Results for crystals that contain oxygen: density of states near the Fermi level and formation energy

Using CP2K 2026.2 at the PBE level, I obtained the density of states near the Fermi level and formation energy of 13 crystals that contain oxygen, as listed below. I obtained the mean atomic mass from the formula of each crystal, not from the calculations.

```
crystal,structure,mean atomic mass (u),DOS within 0.2 eV of the Fermi level (states/eV per atom),formation energy (eV/atom)
Sr2TaVO6,P4/mmm,50,0.2,-2.924
ZrNb2O6,Immm,41,1.0,-2.631
NaLuVO4,I4mm,45,0.5,-2.548
Ba2TiRuO6,P4/mmm,52,0.4,-2.428
Sr2NbSnO6,P4/mmm,48,0.3,-2.408
SrCaHfBiO6,F-43m,61,0.2,-2.407
VO2,I4_1/amd,28,0.7,-2.312
YFeO3,cubic perovskite,39,0.5,-2.188
WGeO5,Amm2,48,0.1,-1.690
ZrHf4C4O,R3m,87,0.3,-1.388
In4TeSeO4,C2/m,73,0.2,-0.999
CuBiO2,P4mm,76,0.2,-0.647
PdO2,I4_1/amd,46,0.6,-0.152
```

In most cases, the crystal with the higher density of states near the Fermi level has the lower mean atomic mass. I note an exception in ZrHf4C4O and WGeO5: ZrHf4C4O has the higher density of states near the Fermi level (0.3 states/eV per atom, against 0.1 states/eV per atom for WGeO5), while its mean atomic mass of 87 u is higher than the 48 u of WGeO5. The density of states near the Fermi level ranges from 0.1 states/eV per atom for WGeO5 up to 1.0 states/eV per atom for ZrNb2O6.

I cannot tell from these calculations whether every crystal here can actually be made. Some of them are known only on paper.